Crystals that contain lithium, mean nearest-neighbour distance and density

For each of 18 crystals that contain lithium, the table gives mean nearest-neighbour distance and density. These are PBEsol results obtained with GPAW.

```
crystal         structure  mean nearest-neighbour distance (Å)  density (g/cm³)
Sr4LiMg              I422                                3.587             2.48
Li2LuMg           Heusler                                3.025             4.15
LiPb                 Pmmn                                3.024             7.71
LiZr2Hf              Pmm2                                3.016             7.30
Li3Sb               Fm-3m                                2.818             3.43
LiAg3I4             P-43m                                2.773             5.21
LiAlSn       half-Heusler                                2.766             3.89
BaLi4MgSi2           Pmm2                                2.709             2.46
Li2Ga                Cmcm                                2.651             3.02
LiIn2BiSe2          I-4m2                                2.630             5.68
NaLi3Cl4            Pm-3m                                2.617             2.15
Li2Se        antifluorite                                2.588             2.89
Li7TaAs4             C2/c                                2.550             3.97
LiZnPTe4              I-4                                2.527             4.83
Li2Ga2TeSe3            C2                                2.475             4.35
SrLi2GeS4           I-42m                                2.389             3.06
LiGa2AgS4           I-42m                                2.345             3.87
Li2AlGaC2           P-4m2                                2.135             3.69
```

Of the crystals listed, LiPb has the highest density and NaLi3Cl4 the lowest. The data show no clear dependence of mean nearest-neighbour distance on density. Sr4LiMg and BaLi4MgSi2 have nearly the same density (2.48 g/cm³ and 2.46 g/cm³) but clearly different mean nearest-neighbour distances (3.587 Å and 2.709 Å).